We calculated the electron affinity, band gap and ionisation energy of 9 sheets that contain oxygen with HSE06@PBE. The calculations were run in GPAW, and the results are collected in the table below. All structures were first relaxed with rev-vdW-DF2. Only then were the listed properties calculated, with a different method.

| crystal | form | electron affinity (eV) | band gap (eV) | ionisation energy (eV) |
|---|---|---|---|---|
| PdSeO3 | single layer | 3.753 | 2.578 | 6.33 |
| HfSnO3 | single layer | 1.426 | 4.761 | 6.19 |
| LiHO | 2 layers | 0.889 | 5.557 | 6.45 |
| CdH2O2 | 3 layers | 2.164 | 3.447 | 5.61 |
| MgSnO2 | 3 layers | 3.519 | 1.924 | 5.44 |
| SnSO4 | single layer | 3.366 | 5.611 | 8.98 |
| ZnPtO2 | 3 layers | 4.576 | 2.179 | 6.76 |
| LiH2NO3 | 2 layers | 2.486 | 4.443 | 6.93 |
| SnO | 3 layers | 3.028 | 2.631 | 5.66 |

Of the crystals listed, ZnPtO2 has the largest electron affinity, at 4.576 eV, and LiHO has the smallest electron affinity, at 0.889 eV. Broadly, the electron affinity moves against the band gap: a larger band gap mostly goes with a smaller electron affinity. One exception is SnSO4. Its band gap is larger than that of CdH2O2 (5.611 eV against 3.447 eV), yet its electron affinity is larger (3.366 eV against 2.164 eV). For the 3 crystals that contain hydrogen, the mean electron affinity comes to 1.846 eV. The remaining crystals give a mean of 3.278 eV. LiHO and SnSO4 have nearly the same band gap (5.557 eV and 5.611 eV), but clearly different electron affinities: 0.889 eV and 3.366 eV.